For this report, 9 films that contain titanium were studied. Their mean nearest-neighbour distance and surface energy, as calculated with PET-OMAD-S in UPET, are shown in the table.

| crystal | crystal structure | film | mean nearest-neighbour distance (Å) | surface energy (J/m²) |
|---|---|---|---|---|
| TiNbAlC(11-20) | P-6m2 | 6.1 Å | 2.2010 | 2.628 |
| HfTiO4(110) | I4_1/amd | 4.8 Å | 1.8695 | 1.024 |
| TiSi2(100) | Fddd | 5.9 Å | 2.4738 | 2.292 |
| Ti2AlCu(110) | Pmmm | 9.3 Å | 2.6296 | 1.792 |
| TiC(001) | rock salt | 13.0 Å | 2.1125 | 1.963 |
| TiAl2(100) | Cmmm | 5.9 Å | 2.7227 | 1.852 |
| TiPtSi(110) | half-Heusler | 4.2 Å | 2.4163 | 2.126 |
| TiMoN(100) | I-4m2 | 6.4 Å | 2.0187 | 1.902 |
| HfTiNbC3(110) | I4mm | 4.5 Å | 2.1105 | 1.824 |

Comparing the mean nearest-neighbour distance with the surface energy does not show a clear pattern in this table. Among these crystals, the surface energy is highest for TiNbAlC(11-20) (2.628 J/m²) and lowest for HfTiO4(110) (1.024 J/m²).